## How iron-doped crystals compare in change in volume per atom, distance to the site's neighbours, maximum atomic spin moment and gap between filled and empty levels

Here are 15 iron-doped crystals with their change in volume per atom, distance to the site's neighbours, maximum atomic spin moment and gap between filled and empty levels. Every value comes from an r2SCAN+rVV10 calculation run in the unnamed code.

```
crystal     crystal structure                      defect  change in volume (%)  mean distance to neighbours (Å)  max. spin moment of an atom (μB)  gap between filled and empty levels (eV)
ZnHgSn2Sb4                I-4  Fe-doped, cell of 32 atoms                -2.048                             2.60                             3.398                                     0.000
InP               zinc blende  Fe-doped, cell of 32 atoms                -1.626                             2.36                             3.587                                     0.560
CdTe                 wurtzite  Fe-doped, cell of 36 atoms                -1.179                             2.65                             3.445                                     0.000
Mo4Te4Se3S               P3m1  Fe-doped, cell of 48 atoms                -0.201                             2.65                             2.602                                     0.000
WMoSe4                  P-6m2  Fe-doped, cell of 24 atoms                -0.148                             2.48                             2.552                                     0.000
WSe2                 P6_3/mmc  Fe-doped, cell of 24 atoms                -0.066                             2.47                             2.542                                     0.000
W4Te3Se5                   Pm  Fe-doped, cell of 24 atoms                 0.054                             2.55                             2.670                                     0.060
Zn3Hg2Se5                 R3m  Fe-doped, cell of 30 atoms                 0.069                             2.46                             3.444                                     0.000
GaN                  wurtzite  Fe-doped, cell of 48 atoms                 0.161                             1.96                             3.605                                     1.938
AlGa2In3N6               P3m1  Fe-doped, cell of 36 atoms                 0.188                             2.01                             3.592                                     0.385
HfO2                 P4_2/nmc  Fe-doped, cell of 48 atoms                 0.614                             1.81                             3.240                                     1.083
LiNbO3                    R3c  Fe-doped, cell of 40 atoms                 0.655                             2.10                             3.523                                     0.000
LiO                  P6_3/mmc  Fe-doped, cell of 72 atoms                 0.695                             2.03                             3.378                                     0.000
Y2Si2O7                  C2/m  Fe-doped, cell of 33 atoms                 1.584                             1.76                             3.047                                     0.702
BN                   P6_3/mmc  Fe-doped, cell of 48 atoms                 2.856                             1.84                             3.521                                     1.589
```

A larger change in volume per atom mostly comes with a smaller distance to the site's neighbours. The trend does not hold for Fe-doped W4Te3Se5 and Fe-doped InP. With 0.054 % against -1.626 %, Fe-doped W4Te3Se5 is the one whose change in volume per atom is larger, but its distance to the site's neighbours is larger (2.55 Å against 2.36 Å).